We calculate maximum zone-centre phonon frequency without LO shift, bulk modulus and elastic constant C13 for 13 crystals of space group R-3m with rigid-ion Morse, using LAMMPS 22 Jul 2025, and list them below. Unlike the other values, the mean atomic mass follows directly from the formula.

| crystal | max. phonon at Γ, no LO shift (cm⁻¹) | bulk modulus (GPa) | mean atomic mass (u) | C13 (GPa) |
|---|---|---|---|---|
| SrZn3O4 | 662.8 | 142.87 | 43.5 | 87 |
| SrCaO2 | 508.6 | 95.18 | 39.9 | 71 |
| Zr3GeO8 | 768.3 | 293.11 | 39.5 | 236 |
| Zn2Ni3O5 | 715.3 | 192.27 | 38.7 | 113 |
| Co2Ni3O5 | 706.2 | 178.91 | 37.4 | 104 |
| Mg3ZnSn2O8 | 832.8 | 150.52 | 36.0 | 88 |
| SrCa3O4 | 569.5 | 106.92 | 34.0 | 80 |
| Mg3ZnGe2O8 | 880.8 | 173.19 | 29.4 | 102 |
| MgCoO2 | 683.4 | 163.71 | 28.8 | 93 |
| Mg2Sc3AlO8 | 791.8 | 169.20 | 24.2 | 109 |
| Mg4MnO5 | 700.6 | 159.41 | 23.2 | 94 |
| Mg3ZnSi2O8 | 883.2 | 185.52 | 23.0 | 111 |
| LiAlO2 | 848.6 | 187.10 | 16.5 | 81 |

- Crystals with a higher bulk modulus tend to have a higher elastic constant C13 as well.
- Not every pair follows the rule. The bulk modulus of LiAlO2 is higher than that of Mg2Sc3AlO8, 187.10 GPa against 169.20 GPa, yet its elastic constant C13, 81 GPa, is lower than that of Mg2Sc3AlO8, 109 GPa.
- The highest elastic constant C13 belongs to Zr3GeO8 (236 GPa), the lowest to SrCaO2 (71 GPa).
- The series Mg3ZnSi2O8 111 GPa, Mg3ZnGe2O8 102 GPa, Mg3ZnSn2O8 88 GPa shows the elastic constant C13 decreasing steadily down the group.

Whether every crystal listed can be made remains open, since calculations of this kind do not show it. Some exist only on paper.